This table gives calculated values of the band gap and ionisation energy for 8 films that contain sodium. All values come from LDA calculations run in GPAW. For the structure relaxation, PBEsol was used, which is not the method behind the values shown here.

| crystal | crystal structure | film | band gap (eV) | ionisation energy (eV) |
|---|---|---|---|---|
| NaSb(001) | P2_1/c | 11.0 Å | 0.767 | 3.7 |
| NaLaO2(001) | I4_1/amd | 14.2 Å | 2.143 | 3.5 |
| KNa2H3S3(100) | – | 11 Å, K at the surface | 2.714 | 4.0 |
| Na4H2ClF(11-20) | – | 7 Å, F at the surface | 2.853 | 4.2 |
| Na4H2ICl(11-20) | – | 7 Å, I at the surface | 3.142 | 5.5 |
| Na4H2BrCl(11-20) | – | 7 Å, Br at the surface | 3.179 | 5.2 |
| Na2HCl(11-20) | – | 7 Å, Cl at the surface | 3.211 | 5.0 |
| Na3I2Br(11-20) | P-6m2 | 8.6 Å | 3.426 | 6.4 |

The largest band gap in the table belongs to Na3I2Br(11-20) and the smallest band gap to NaSb(001). In most cases, the crystals whose ionisation energy is higher are also those whose band gap is larger.

One exception is Na4H2ICl(11-20), whose ionisation energy of 5.5 eV is higher than the 5.0 eV of Na2HCl(11-20), whilst its band gap, 3.142 eV, is smaller than 3.211 eV. Averaged over the 5 crystals that contain hydrogen, the band gap comes to 3.020 eV. The other crystals average 2.112 eV.